**Work function, mean nearest-neighbour distance, surface energy and density of states near the Fermi level in a set of films that contain zirconium**

This table holds calculated work function, mean nearest-neighbour distance, surface energy and density of states near the Fermi level for 9 films that contain zirconium. The method was PBE, run in Quantum ESPRESSO.

```
crystal          crystal structure   film  work function (eV)  mean nearest-neighbour distance (Å)  surface energy (J/m²)  DOS within 0.2 eV of the Fermi level (states/eV per atom)
Zr2Hf3N5(100)                 C2/m  9.3 Å                 3.9                               2.1522                    2.4                                                        0.3
ZrHfNbN3(100)               P2_1/m  5.6 Å                 4.4                               2.0294                    2.4                                                        0.6
Zr2Ti2NbN5(100)               C2/m  4.5 Å                 4.0                               2.0247                    2.4                                                        0.6
ZrAl3(100)                  I4/mmm  5.9 Å                 4.1                               2.7795                    1.7                                                        0.7
Zr2BC(10-10)                  R-3m  4.8 Å                 3.5                               2.1618                    2.5                                                        0.7
Zr2CN(10-10)                 P-3m1  5.6 Å                 3.1                               2.2247                    2.3                                                        0.8
CaZrSb2(11-20)                R-3m  6.3 Å                 4.0                               2.9413                    0.9                                                        0.9
ZrBrCl(100)                 P4/nmm  9.3 Å                 3.7                               2.5961                   −0.3                                                        0.9
ScZr3Si4(100)                 Imm2  3.8 Å                 3.8                               2.5822                    2.2                                                        1.0
```

CaZrSb2(11-20) has the largest mean nearest-neighbour distance in the table, at 2.9413 Å. Zr2Ti2NbN5(100) has the smallest mean nearest-neighbour distance, at 2.0247 Å. Here surface energy and mean nearest-neighbour distance mostly move in opposite directions. A higher surface energy usually comes with a smaller mean nearest-neighbour distance. Zr2BC(10-10) is an exception. Its surface energy is higher than that of ZrHfNbN3(100) (2.5 J/m² against 2.4 J/m²). Yet its mean nearest-neighbour distance is larger: 2.1618 Å against 2.0294 Å.